This table covers 12 crystals of space group I-4m2. Its columns hold the bulk modulus, minimum optical phonon frequency and band gap, which we obtain from PBE calculations in GPAW 26.7.0. The column of mean atomic mass needs no calculation. We read it off the formula.

```
crystal,bulk modulus (GPa),min. optical phonon at Γ (cm⁻¹),band gap (eV),mean atomic mass (u)
Al2GaAsP2,76.0,95,1.60,43.4
Al3AsP2,77.3,107,1.53,36.3
Al2TlP3,70.3,65,1.07,58.5
AlGa2As3,64.2,72,0.62,65.2
Al2InSbAs2,54.5,60,0.54,73.4
Al2GaSb2As,53.5,57,0.37,73.7
AlGa2Sb3,47.4,53,0.20,88.6
Hg3Te2S,38.1,16,0.00,148.2
AlIn2SbAs2,49.6,42,0.00,88.0
Ga2InSb3,42.8,42,0.00,103.3
CeCuAgGe2,87.8,44,0.00,91.4
In3Sb2P,43.6,38,0.00,103.2
```

The minimum optical phonon frequency and the mean atomic mass mostly move in opposite directions in this table. The tendency fails for CeCuAgGe2 against AlIn2SbAs2: the minimum optical phonon frequency of CeCuAgGe2 is higher (44 cm⁻¹ versus 42 cm⁻¹), and still its mean atomic mass is higher (91.4 u versus 88.0 u). The mean minimum optical phonon frequency comes to 69 cm⁻¹ for the 8 crystals that contain aluminium, against 35 cm⁻¹ for the rest. Of all entries, Al3AsP2 shows the highest minimum optical phonon frequency (107 cm⁻¹), while Hg3Te2S shows the lowest minimum optical phonon frequency (16 cm⁻¹).

As a rule, PBE underestimates band gaps compared with measurement.